# Band gap and effective hole mass for a set of crystals that contain tellurium

Table 1 lists the band gap and effective hole mass of 6 crystals that contain tellurium, calculated at the LDA level with VASP. For the geometries, we relied on an earlier relaxation with PBEsol. Only the mean atomic mass is derived from the formula, not from the calculations.

```
crystal,structure,band gap (eV),mean atomic mass (u),hole mass (mₑ)
Li8Te3S,Pm-3m,2.2,39.2,0.5
NaLiTe,P4/nmm,2.2,52.5,0.4
KNaLi2Te2,Pccm,2.2,55.2,0.5
KNaLi2Te2,Pmma,1.9,55.2,0.5
AlGaHgTe4,I-4,1.0,115.4,0.2
Zn3HgTe4,Cm,0.5,113.4,0.1
```

For the 3 entries that contain sodium, the mean band gap is 2.1 eV, against 1.2 eV for the others. Crystals with a larger band gap tend to have a lower mean atomic mass. For AlGaHgTe4 and Zn3HgTe4, the trend does not hold: the band gap is 1.0 eV for AlGaHgTe4 and 0.5 eV for Zn3HgTe4, whereas the mean atomic mass is 115.4 u and 113.4 u, respectively, so the mean atomic mass of AlGaHgTe4 is higher.